Calculations with r2SCAN in VASP 6.6.1 have given us the degree of spin polarisation near the Fermi level and Fermi velocity of 15 crystals of space group P4/mmm, which are set out in the table below. The structures used here were relaxed beforehand with PBE.

```
crystal  degree of spin polarisation (%)  mean Fermi velocity (×10⁵ m/s)
NiPt2Ru                            30.00                            2.70
Mn3Co                              14.84                            2.79
FeNiN                              22.04                            3.09
Al2FeRu                            56.93                            3.62
FeNi2Mo                            12.96                            3.95
AlCo2Ir                            30.16                            4.20
Mn2HgSi                            12.57                            4.28
HfVCN                              59.79                            4.31
MgFeO2                             61.52                            4.46
CoMo3                              18.40                            4.62
MnAl2Ni                             8.00                            4.72
MnAl                               47.54                            4.90
Zn2CoMo                            13.54                            5.22
Al2CoNi                            21.21                            6.53
MnPd                               14.67                            8.15
```

Within this set, the Fermi velocity does not follow the degree of spin polarisation near the Fermi level in any recognisable way. Although the degree of spin polarisation near the Fermi level of Mn3Co (14.84 %) is very close to that of MnPd (14.67 %), the two differ clearly in Fermi velocity, with 2.79 ×10⁵ m/s against 8.15 ×10⁵ m/s. Among these crystals, MgFeO2 has the highest degree of spin polarisation near the Fermi level, at 61.52 %, while MnAl2Ni has the lowest, at 8.00 %. The mean degree of spin polarisation near the Fermi level of the 3 crystals that contain molybdenum is 14.97 %. The crystals that remain have a mean degree of spin polarisation near the Fermi level of 31.61 %.